**Calculated net spin moment per atom and band gap on the k-point mesh of crystals of space group Pnma**

Listed here are 8 crystals of space group Pnma together with their net spin moment per atom and band gap on the k-point mesh, as calculated in VASP at the r2SCAN level. The crystal structures were relaxed beforehand with PBE+U. Zero stands for any gap under 0.1 eV.

```
crystal    net moment per atom (μB)  gap on the k-point mesh (eV)
ScNiO3                         0.60                           0.0
LuNiO3                         0.20                           0.0
LiNiNO4                        0.29                           0.4
RbCoCu2O3                      0.57                           0.8
MgFeBO4                        0.00                           1.2
CoSO4                          0.00                           1.8
NaMnNO4                        0.00                           2.5
Na2VO3F                        0.00                           3.7
```

The 3 crystals that contain nickel have a mean net spin moment per atom of 0.36 μB. For the remainder the mean is 0.11 μB. The net spin moment per atom and the band gap on the k-point mesh tend to move in opposite directions across the table. Compare RbCoCu2O3 and LuNiO3: the band gap on the k-point mesh is larger for RbCoCu2O3 (0.8 eV as opposed to 0.0 eV), yet the net spin moment per atom of RbCoCu2O3 is larger, at 0.57 μB against 0.20 μB.